Band gap and effective hole mass calculated for crystals that contain oxygen

This memo collects calculated band gap and effective hole mass for 19 crystals that contain oxygen. The calculations were run with vdW-DF2 in SIESTA 5.4.2. All calculations used structures that had been relaxed beforehand with PBEsol.

| crystal | structure | band gap (eV) | hole mass (mₑ) |
|---|---|---|---|
| AlGaO3 | C2/m | 3.477 | 4.18 |
| ZnCr2O4 | spinel | 1.122 | 2.73 |
| SiSn3O8 | R-3 | 1.198 | 2.53 |
| Sc2GaInSi4O14 | C2 | 3.833 | 2.53 |
| TaInO4 | P2/c | 3.590 | 2.05 |
| SrZr2PbO6 | I-42m | 3.511 | 1.89 |
| Hf2SnPb3O9 | P4/mmm | 2.576 | 1.80 |
| TiSiO4 | I4_1md | 1.556 | 1.61 |
| AlBiO3 | R3c | 3.008 | 1.55 |
| SrSn2PbO6 | I-42m | 1.454 | 1.50 |
| SnSiO4 | I4_1md | 2.369 | 1.47 |
| LaLuO3 | R-3c | 3.856 | 0.90 |
| LuYO3 | R-3c | 3.320 | 0.84 |
| LuScO3 | R-3c | 3.141 | 0.80 |
| Y4Hf3TiO14 | R-3m | 3.000 | 0.70 |
| MgZn4CdO6 | Cm | 1.096 | 0.63 |
| PbTiO3 | P4mm | 1.809 | 0.51 |
| ZrHfSnPbO6 | F-43m | 2.242 | 0.47 |
| HfTiSnPbO6 | F-43m | 2.239 | 0.44 |

No consistent pattern links the band gap to the effective hole mass here. The band gap of AlGaO3 (3.477 eV) is close to that of SrZr2PbO6 (3.511 eV), but the effective hole mass is clearly different, at 4.18 mₑ against 1.89 mₑ. Whether all of these crystals can be made is not something these calculations can tell. Some of them are known only on paper.